The table lists the c-axis Drude plasma energy and product of resistivity and mean free path of 11 crystals that contain lanthanum, as calculated with PBEsol in the unnamed code.

```
crystal,structure,c-axis Drude plasma energy (eV),resistivity × mean free path (×10⁻¹⁶ Ω m²)
LaRh3B2,P6/mmm,7.641,10.4
LaGaAu,P6_3/mmc,5.607,13.5
LaCo2Ge2,I4/mmm,5.102,13.7
LaAl2Ga2,P-3m1,4.724,14.9
LaTe,NiAs type,3.708,22.9
LaAl2Sb2,P-3m1,3.697,13.4
LaRuC,P4/nmm,3.602,12.6
La2Y2O,P4/mmm,3.580,11.6
LaCdGe,P6_3mc,3.190,15.7
LaRu2,P6/mmm,3.043,10.8
LiLaSi3,I4mm,2.454,12.4
```

No clear relation between the c-axis Drude plasma energy and the product of resistivity and mean free path is apparent in this table. Although the c-axis Drude plasma energy is almost equal for LaTe (3.708 eV) and LaAl2Sb2 (3.697 eV), the product of resistivity and mean free path differs markedly, being 22.9 ×10⁻¹⁶ Ω m² and 13.4 ×10⁻¹⁶ Ω m² respectively. The product of resistivity and mean free path ranges from 10.4 ×10⁻¹⁶ Ω m² for LaRh3B2 to 22.9 ×10⁻¹⁶ Ω m² for LaTe.